Band gaps in crystals that contain barium

The band gaps of 12 crystals that contain barium were calculated with HSE06, using VASP, and are collected in the table. The crystal structures had been relaxed beforehand with PBE. The mean atomic mass requires no calculation, since it is fixed by the chemical formula.

```
crystal,structure,mean atomic mass (u),band gap (eV)
BaNaSrLiH6,F-43m,26,2.87
BaCaTi2O6,Amm2,37,3.69
Ba2NaLiPd2H6,P-3m1,44,2.16
Ba2SrTi4PbO12,Cm,48,3.69
Ba3Ti2SnO9,P4/mmm,51,3.10
BaSrHfTiO6,Pmm2,55,4.03
BaZrO3,cubic perovskite,55,4.67
BaRuO3,cubic perovskite,57,0.00
Ba3Ta2CdO9,P-3m1,69,4.93
Ba3Hf2SnO9,P4/mmm,69,3.77
BaSrHf2S6,P-6m2,77,0.81
Ba4PbO5,I4/mmm,84,1.92
```

The table reveals no consistent connection between band gap and mean atomic mass. Separating the 9 crystals that contain oxygen from the others gives mean band gap values of 3.31 eV and 1.95 eV, respectively. These calculations do not settle whether all the crystals considered can be made, and several exist only on paper.